# Table of maximum zone-centre phonon frequency without LO shift, volume per atom and minimum optical phonon frequency for crystals that contain yttrium

This step of the workflow collects the maximum zone-centre phonon frequency without LO shift, volume per atom and minimum optical phonon frequency of 15 crystals that contain yttrium, each calculated with SevenNet-0 using SevenNet.

```
crystal      structure  max. phonon at Γ, no LO shift (cm⁻¹)  volume per atom (Å³)  min. optical phonon at Γ (cm⁻¹)
YPtBi     half-Heusler                                 134.0                  25.6                              102
Na2YTe2F          Cmmm                                 162.1                  29.3                             -110
YAl3Te4           I422                                 298.0                  27.7                              -79
YAl2Si2          P-3m1                                 340.9                  20.2                              111
SmY2ClO4        P4/mmm                                 524.0                  17.6                              -78
Y6ScInN8          C2/m                                 546.4                  14.2                               88
LuY2ClO4        P4/mmm                                 556.5                  16.7                              -66
YScAlN3           Imm2                                 600.7                  11.8                             -213
YGa6InN8          C2/m                                 634.4                  11.1                             -230
YGaO3             R-3c                                 660.5                  11.4                             -132
BaY2CuO5          Immm                                 706.3                  14.1                              -58
YNbO4             Cmmm                                 741.6                  13.8                             -119
KYHf2O6           Amm2                                 761.5                  14.0                              -55
YBO3              R-3c                                 801.1                   8.7                             -740
Y2Al3BN6            Cm                                 952.5                  11.8                             -532
```

The two ends of the volume per atom column are Na2YTe2F, whose value of 29.3 Å³ is the largest, and YBO3, whose value of 8.7 Å³ is the smallest. The maximum zone-centre phonon frequency without LO shift mostly runs against the volume per atom, so that a larger volume per atom tends to come with a lower maximum zone-centre phonon frequency without LO shift. One exception is KYHf2O6 compared with YGa6InN8: its volume per atom is larger, 14.0 Å³ against 11.1 Å³, but its maximum zone-centre phonon frequency without LO shift of 761.5 cm⁻¹ is higher than the 634.4 cm⁻¹ of YGa6InN8. Among the crystals, 4 contain nitrogen. Their mean volume per atom is 12.2 Å³, compared with 18.1 Å³ for the remaining ones. When reading the table of phonon frequencies, treat a negative value as an imaginary frequency. Its presence shows that this form of the structure is not stable.